# Notes on films that contain zirconium: surface energy and mean nearest-neighbour distance

The table below covers 9 films that contain zirconium. Its columns give the surface energy and mean nearest-neighbour distance. None of these values was measured. They come from PET-MAD-S 1.6 calculations in UPET.

```
crystal,crystal structure,film,surface energy (J/m²),mean nearest-neighbour distance (Å)
ZrTi2N3(001),Immm,9.3 Å,3.13,2.0909
ZrSi(010),Cmcm,4.9 Å,1.95,2.6737
ZrCuSiAs(100),P4/nmm,7.3 Å,1.73,2.4912
ZrTiN2(11-20),P-6m2,9.1 Å,2.57,2.1018
ZrHfC2(11-20),R-3m,5.0 Å,3.71,2.2678
ZrHf(11-20),WC type,7.9 Å,1.97,3.0737
ZrHfCN(11-20),P3m1,4.8 Å,3.02,2.1262
ZrWN2O2(010),Pc,10.2 Å,0.46,1.9223
Zr2Hf2CuAu(100),C2/m,16.9 Å,2.48,2.8499
```

Knowing the mean nearest-neighbour distance of a crystal in this table does not tell you much about its surface energy. Among the crystals that contain hafnium, 4 in all, the mean surface energy is 2.79 J/m². Among the others it is 1.97 J/m². Of all crystals here, ZrHfC2(11-20) has the highest surface energy: 3.71 J/m². ZrWN2O2(010) has the lowest surface energy: 0.46 J/m².